## The density, effective electron mass and band gap of crystals that contain sodium

The table below lists the density, effective electron mass and band gap of 9 crystals that contain sodium, which we calculate with PBEsol in VASP 6.6.1. We take the mean atomic mass directly from the formula rather than from the calculations.

| crystal | structure | density (g/cm³) | mean atomic mass (u) | electron mass (mₑ) | band gap (eV) |
|---|---|---|---|---|---|
| Na2Zn3Te4 | P-43m | 4.7 | 83.61 | 0.09 | 0.92 |
| NaAuCl4 | P2_1/c | 4.0 | 60.29 | 0.74 | 1.40 |
| Na3AgS2 | Ibam | 2.9 | 40.16 | 0.39 | 2.22 |
| Na3LiICl3 | R3m | 2.8 | 38.65 | 0.38 | 2.74 |
| Na3SbO4 | I-43m | 3.9 | 31.84 | 0.37 | 2.10 |
| Na6S2ClO8F | Fm-3m | 2.5 | 21.36 | 0.54 | 4.82 |
| Na2InH4O4F | P4/nmm | 2.7 | 20.65 | 0.53 | 3.17 |
| Na3LiB4O8 | P1 | 2.1 | 15.45 | 0.61 | 4.40 |
| NaBC | P6_3/mmc | 2.7 | 15.27 | 0.40 | 0.81 |

Na2Zn3Te4 has the highest density in the table, 4.7 g/cm³, and Na3LiB4O8 has the lowest, 2.1 g/cm³. In most cases, a crystal with a higher density also has a higher mean atomic mass. Compared with Na6S2ClO8F, NaBC has a higher density, 2.7 g/cm³ against 2.5 g/cm³, but a mean atomic mass that is lower, 15.27 u against 21.36 u. Heavier atoms alone would make Na6S2ClO8F denser than NaBC. The larger room they take up, 14.18 Å³ per atom compared with 9.46 Å³, reverses this and makes Na6S2ClO8F the less dense of the two.